In the following table I have gathered the band gap and ionisation energy of 9 films with (11-20) faces, which were obtained from HSE06 calculations carried out in VASP 6.6.1. The crystal structures used here had already been relaxed with PBE before these calculations were carried out.

| crystal | crystal structure | film | band gap (eV) | ionisation energy (eV) |
|---|---|---|---|---|
| NaAgBrCl(11-20) | R3m | 6.2 Å | 3.87 | 6.495 |
| AlGaPN(11-20) | P3m1 | 5.3 Å | 1.91 | 5.971 |
| AlBAs2(11-20) | R3m | 3.7 Å | 2.22 | 5.966 |
| NaCuCl2(11-20) | P3m1 | 8.1 Å | 3.75 | 5.893 |
| AlN(11-20) | P6_3/mmc | 8.3 Å | 3.08 | 5.487 |
| SiGe5(11-20) | P3m1 | 4.0 Å, H-capped | 2.63 | 5.423 |
| SiGe(11-20) | R-3m | 7.9 Å, H-capped | 1.80 | 5.039 |
| LuY2Ni3Sb3(11-20) | P3m1 | 9.0 Å | 0.48 | 3.701 |
| K4ZnP2(11-20) | R-3m | 11.3 Å | 1.10 | 2.983 |

The two ends of the range of band gap are NaAgBrCl(11-20), with the largest band gap of 3.87 eV, and LuY2Ni3Sb3(11-20), with the smallest band gap of 0.48 eV. Crystals with a larger band gap tend to have a higher ionisation energy as well, although this is a general tendency and not a strict rule. When AlN(11-20) and AlGaPN(11-20) are compared, the tendency is reversed: AlN(11-20) has the larger band gap, 3.08 eV against 1.91 eV, yet its ionisation energy is lower, 5.487 eV against 5.971 eV.